## Calculated elastic constant C12 and volume per atom for crystals with the bcc structure

The table lists the elastic constant C12 and volume per atom of 9 crystals with the bcc structure. I calculated all values with CHGNet 0.3.0 in the chgnet package.

| crystal | C12 (GPa) | volume per atom (Å³) |
|---|---|---|
| Fe | 108.34 | 11.54 |
| Bi | 52.21 | 32.25 |
| V | 126.00 | 13.45 |
| As | 30.99 | 19.23 |
| Ag | 88.11 | 18.01 |
| W | 235.92 | 16.16 |
| Sb | 34.71 | 27.43 |
| Nb | 115.93 | 18.47 |
| Mn | 151.41 | 10.94 |

Crystals with a higher elastic constant C12 mostly have a smaller volume per atom. The tendency does not hold for Bi and As. With 52.21 GPa against 30.99 GPa, Bi has the higher elastic constant C12, but its volume per atom, 32.25 Å³, is larger than that of As, 19.23 Å³. The volume per atom is largest for Bi (32.25 Å³) and smallest for Mn (10.94 Å³).